Minimum direct gap and effective electron mass computed for a set of crystals of two elements

The table lists 13 crystals of two elements with their minimum direct gap and effective electron mass. We calculated these values with GLLB-SC, using GPAW 26.7.0. Structural relaxation preceded these calculations and used PBE+D3(BJ).

<table>
<tr><th>crystal</th><th>structure</th><th>minimum direct gap (eV)</th><th>electron mass (mₑ)</th></tr>
<tr><td>CdCl2</td><td>R-3m</td><td>6.1</td><td>0.44</td></tr>
<tr><td>HfS2</td><td>CdI2 type</td><td>2.8</td><td>0.62</td></tr>
<tr><td>HfSe2</td><td>CdI2 type</td><td>2.0</td><td>0.47</td></tr>
<tr><td>AuBr</td><td>P4_2/ncm</td><td>2.6</td><td>0.68</td></tr>
<tr><td>MoSe2</td><td>P6_3/mmc</td><td>1.8</td><td>0.52</td></tr>
<tr><td>SbI3</td><td>R-3</td><td>3.1</td><td>0.54</td></tr>
<tr><td>HfS3</td><td>P2_1/m</td><td>2.1</td><td>0.65</td></tr>
<tr><td>MoSe2</td><td>R3m</td><td>1.9</td><td>0.56</td></tr>
<tr><td>Bi2Se3</td><td>R-3m</td><td>0.6</td><td>0.14</td></tr>
<tr><td>AuI</td><td>P4_2/ncm</td><td>2.6</td><td>0.49</td></tr>
<tr><td>PdBr2</td><td>C2/c</td><td>1.7</td><td>0.61</td></tr>
<tr><td>ZrS2</td><td>CdI2 type</td><td>2.5</td><td>0.67</td></tr>
<tr><td>CuI</td><td>P3m1</td><td>3.0</td><td>0.23</td></tr>
</table>

AuBr has the largest effective electron mass in the table, at 0.68 mₑ. Bi2Se3 has the smallest, at 0.14 mₑ. In this set, the minimum direct gap does not follow the effective electron mass in any clear way. We separate the 3 crystals that contain sulfur from the rest. Their mean effective electron mass is 0.65 mₑ, against 0.47 mₑ for the others.